Calculated values of lattice parameter c, elastic constant C12 and minimum optical phonon frequency are given below for 7 crystals of space group P4/m. All were obtained with SevenNet-0 using SevenNet.

```
crystal      c (Å)  C12 (GPa)  min. optical phonon at Γ (cm⁻¹)
In5Ni4Cu    3.0351      103.8                               45
La4InSi4Sn  4.5161       47.5                               49
Al5Co4Ni    2.8536      118.4                              133
La4InGe4Sn  4.5344       50.3                               34
MnFeMo4B4   3.1694      249.8                              110
Sr2HfTiO6   4.0895       89.3                             -249
Sr2HfSnO6   4.1756       89.4                               55
```

- Where the elastic constant C12 is higher, the lattice parameter c is, as a rule, smaller.
- An exception is formed by La4InGe4Sn and La4InSi4Sn: the elastic constant C12 of La4InGe4Sn (50.3 GPa) is higher than that of La4InSi4Sn (47.5 GPa), yet its lattice parameter c (4.5344 Å) is larger than that of La4InSi4Sn (4.5161 Å).
- The 3 crystals that contain tin have a mean elastic constant C12 of 62.4 GPa, the others one of 140.3 GPa.

Imaginary phonon frequencies are listed in the table as negative numbers. Where one appears, the structure is taken to be unstable in the form given.